## Point defects in crystals that contain zinc: gap between filled and empty levels, distance to the site's neighbours and change in volume per atom

We consider 9 point defects in crystals that contain zinc. Their gap between filled and empty levels, distance to the site's neighbours and change in volume per atom were calculated with the unnamed plane-wave code at the r2SCAN level and are listed below.

```
crystal,crystal structure,defect,gap between filled and empty levels (eV),mean distance to neighbours (Å),change in volume (%)
ZnAl2O4,spinel,"As-doped, cell of 56 atoms",3.109,2.12,1.8
Mg3Zn3SeS5,P3m1,"Hg-doped, cell of 36 atoms",1.975,2.60,1.5
Zn2PN3,Cmc2_1,25% Hg,1.764,2.30,6.6
Cu2ZnSnS4,I-4,"Pb-doped, cell of 32 atoms",0.385,2.75,4.0
ZnAg2GeSe4,I-4,"Cl-doped, cell of 32 atoms",0.265,2.71,0.9
MgZn2Te3,Cm,25% Al,0.000,2.67,-0.4
MgZn2Hg2Te5,I-4m2,"Al-doped, cell of 50 atoms",0.000,2.66,0.3
Zn3Hg3Te2Se3S,P31m,"Ga-doped, cell of 36 atoms",0.000,2.60,1.2
HgZnTe2,I-42d,"Bi-doped, cell of 32 atoms",0.000,2.76,0.3
```

As the change in volume per atom increases, the gap between filled and empty levels mostly increases too. Zn2PN3 with 25% Hg and As-doped ZnAl2O4 form an exception: with change in volume per atom values of 6.6 % and 1.8 %, the gap between filled and empty levels of Zn2PN3 with 25% Hg (1.764 eV) is smaller than that of As-doped ZnAl2O4 (3.109 eV). The 4 crystals that contain tellurium have a mean gap between filled and empty levels of 0.000 eV, while the others have one of 1.500 eV.